The values in the table are the mean nearest-neighbour distance and surface energy of 12 films that contain arsenic, each calculated with PET-OMAD-S+D3(BJ) in UPET.

```
crystal           crystal structure    film  mean nearest-neighbour distance (Å)  surface energy (J/m²)
NaZnAs(100)                  P4/nmm  10.3 Å                               2.6254                   0.93
In3SbAsP(010)                  Imm2   8.9 Å                               2.6003                   0.74
InAs(110)               zinc blende   4.3 Å                               2.5928                   0.69
Al2GaAs3(11-20)                P3m1   8.0 Å                               2.4276                   1.01
Ga5SbAs4(010)                    Cm   4.1 Å                               2.4260                   0.77
GaAlAs2(11-20)                  R3m  10.1 Å                               2.4230                   1.00
Al4SbAsP2(010)                   Cm   6.1 Å                               2.3854                   1.07
Al3SbAsP(010)                    Cm   4.1 Å                               2.3798                   0.89
Al5AsP4(11-20)                  R3m   5.9 Å                               2.3385                   1.28
Al2AsP(11-20)                   R3m   3.9 Å                               2.3310                   0.99
Ga2BSbAs2(11-20)               P3m1   7.8 Å                               2.2583                   1.01
BAs(110)                zinc blende   5.1 Å                               2.0219                   2.02
```

Among these crystals, NaZnAs(100) had the largest mean nearest-neighbour distance, at 2.6254 Å, and BAs(110) the smallest, at 2.0219 Å. The mean nearest-neighbour distance and the surface energy tended to move in opposite directions in this table. One exception was Al2GaAs3(11-20) compared with Al3SbAsP(010). Its mean nearest-neighbour distance was larger, at 2.4276 Å versus 2.3798 Å, but its surface energy, at 1.01 J/m², was higher than the 0.89 J/m² of Al3SbAsP(010). A similar departure appeared when Al4SbAsP2(010) was set beside Al2AsP(11-20). Although the mean nearest-neighbour distance of Al4SbAsP2(010) was larger, at 2.3854 Å to 2.3310 Å, its surface energy was higher, at 1.07 J/m² against 0.99 J/m².